For 10 crystals that contain rhenium, the density, formation energy and volume per atom were computed at the PBE+D3(BJ) level with VASP. The table gives the results.

\begin{tabular}{lrrr}
\hline
crystal & density (g/cm³) & formation energy (eV/atom) & volume per atom (Å³) \\
\hline
ReTeSe (P6\_3mc) & 10.269 & 0.069 & 21.2 \\
TaRe2WTe8 (Pm) & 9.879 & -0.118 & 24.6 \\
ReTeS (P6\_3mc) & 9.648 & -0.097 & 19.8 \\
Re2WSnTe8 (Pm) & 9.245 & 0.078 & 25.4 \\
Re3WSe5S3 (Pm) & 9.095 & -0.374 & 18.8 \\
ReWS4 (R3m) & 7.986 & -0.648 & 17.3 \\
Ta2ReMoS8 (Pmm2) & 7.005 & -0.945 & 17.8 \\
ReMoS4 (Pmma) & 6.674 & -0.706 & 17.0 \\
Nb2ReWS8 (P3m1) & 6.266 & -0.912 & 17.9 \\
ReSnS4 (P2\_1/m) & 6.002 & -0.432 & 20.0 \\
\hline
\end{tabular}

The formation energy and the volume per atom tend to move together. Where the formation energy is higher, the volume per atom is mostly larger too. An exception appears between ReWS4 (formation energy −0.648 eV/atom, volume per atom 17.3 Å³) and Nb2ReWS8 (formation energy −0.912 eV/atom, volume per atom 17.9 Å³). The formation energy is higher for ReWS4, but its volume per atom is smaller. A further exception is ReMoS4: its formation energy of −0.706 eV/atom is higher than the −0.945 eV/atom of Ta2ReMoS8, yet its volume per atom (17.0 Å³) is smaller than that of Ta2ReMoS8 (17.8 Å³).